**Results for films with (010) faces: surface energy and density of states near the Fermi level**

Using VASP at the PBEsol level, we obtain the surface energy and density of states near the Fermi level of 7 films with (010) faces, listed in the table.

| crystal | crystal structure | film | surface energy (J/m²) | DOS within 0.2 eV of the Fermi level (states/eV per atom) |
|---|---|---|---|---|
| GaInSb2(010) | Cm | 5.7 Å | 0.283 | 0.4 |
| Na6ZnSn2(010) | C2/m | 5.4 Å | 0.322 | 0.2 |
| TaNb2CN2(010) | Imm2 | 6.6 Å | 1.733 | 0.6 |
| NiPtSiGe(010) | Pmc2_1 | 17.7 Å | 1.973 | 0.4 |
| ZrHfCo4Si4(010) | C2/m | 5.5 Å | 2.858 | 1.0 |
| ZrTi3N4(010) | C2/m | 7.6 Å | 2.935 | 0.5 |
| W3Mo(010) | P2_1/m | 4.4 Å | 3.313 | 1.0 |

The density of states near the Fermi level and the surface energy tend to move together: where the density of states near the Fermi level is higher, the surface energy is usually higher too. A case that does not fit is the comparison of GaInSb2(010) (density of states near the Fermi level 0.4 states/eV per atom, surface energy 0.283 J/m²) with Na6ZnSn2(010) (density of states near the Fermi level 0.2 states/eV per atom, surface energy 0.322 J/m²), where the higher density of states near the Fermi level is accompanied by a lower surface energy.